Values of band gap and maximum atomic spin moment for a set of crystals that contain titanium

With HSE06 in VASP, we calculate the band gap and maximum atomic spin moment of 18 crystals that contain titanium and list them below. Keep in mind where the structures come from. They were relaxed earlier with r2SCAN. The mean atomic mass is not a calculated result. It follows directly from the formula.

```
crystal       structure  band gap (eV)  max. spin moment of an atom (μB)  mean atomic mass (u)
TiAlO3              R3c           0.00                              0.92                    25
Ti3VO8             Immm           2.35                              0.98                    27
Ti3VO8             C222           2.36                              0.95                    27
TiVO4             I-4m2           0.00                              1.10                    27
TiMnO3              R-3           3.38                              4.53                    30
TiFeO3              R3c           1.75                              3.71                    30
TiFeO3              R-3           1.90                              3.68                    30
TiNiO3              R3c           3.99                              1.68                    31
TiN             WC type           0.00                              0.78                    31
Ti4CrN5            I4/m           0.00                              2.63                    31
Y3TiO6            P-62m           0.00                              0.76                    41
HfTi2NbO8          Imm2           0.00                              0.45                    41
Ti2TaNbO8          Pmmm           0.00                              0.62                    41
HfTiNbMoO8           P2           1.20                              2.49                    45
TiTaO4             Cmmm           0.00                              0.79                    49
TiIrO3              R3c           0.00                              0.77                    58
TiZnCu2Se2S2       Ama2           0.00                              0.42                    58
TiBr2          fluorite           3.22                              1.75                    69
```

In this set, TiMnO3 has the largest maximum atomic spin moment: 4.53 μB. TiZnCu2Se2S2 lies at the other end, with 0.42 μB. The maximum atomic spin moment and the band gap tend to rise together in this table. A crystal with a larger maximum atomic spin moment will most often have a larger band gap. A few may break the pattern. The trend does not hold for every pair. Compare Ti4CrN5 with Ti3VO8 (C222). The maximum atomic spin moment of Ti4CrN5 is 2.63 μB, that of Ti3VO8 (C222) is 0.95 μB. But the band gap of Ti4CrN5 is smaller, at 0.00 eV against 2.36 eV.